Maximum gap near the Fermi level and maximum atomic spin moment across point defects in crystals that contain fluorine

The table below lists 8 point defects in crystals that contain fluorine with their maximum gap near the Fermi level and maximum atomic spin moment, all calculated with PBE in SIESTA. We take the crystal structures as relaxed earlier with PBEsol.

```
crystal	crystal structure	defect	max. gap near the Fermi level (eV)	max. spin moment of an atom (μB)
CaF2	I4/mmm	F interstitial, +1.5% biaxial strain in the (001) plane, cell of 25 atoms	7.2	0.5
BaClF	P4/nmm	Ba vacancy, cell of 23 atoms	6.5	0.3
LuYF6	P2/m	Zr-doped, cell of 32 atoms	5.7	0.7
RbF	rock salt	S-doped, cell of 32 atoms	4.1	0.8
HfNF	half-Heusler	Y-doped, cell of 48 atoms	3.8	0.1
CsCdF3	cubic perovskite	8.33% O	3.0	0.9
MnF2	P4_2/mnm	Cu-doped, cell of 24 atoms	2.1	4.6
KMnF3	cubic perovskite	Ni-doped, cell of 40 atoms	1.4	4.5
```

There is a general tendency for the maximum atomic spin moment to be smaller in crystals whose maximum gap near the Fermi level is larger. Not every pair follows this. Although the F interstitial in CaF2 has a larger maximum gap near the Fermi level than Y-doped HfNF (7.2 eV against 3.8 eV), its maximum atomic spin moment is larger (0.5 μB against 0.1 μB).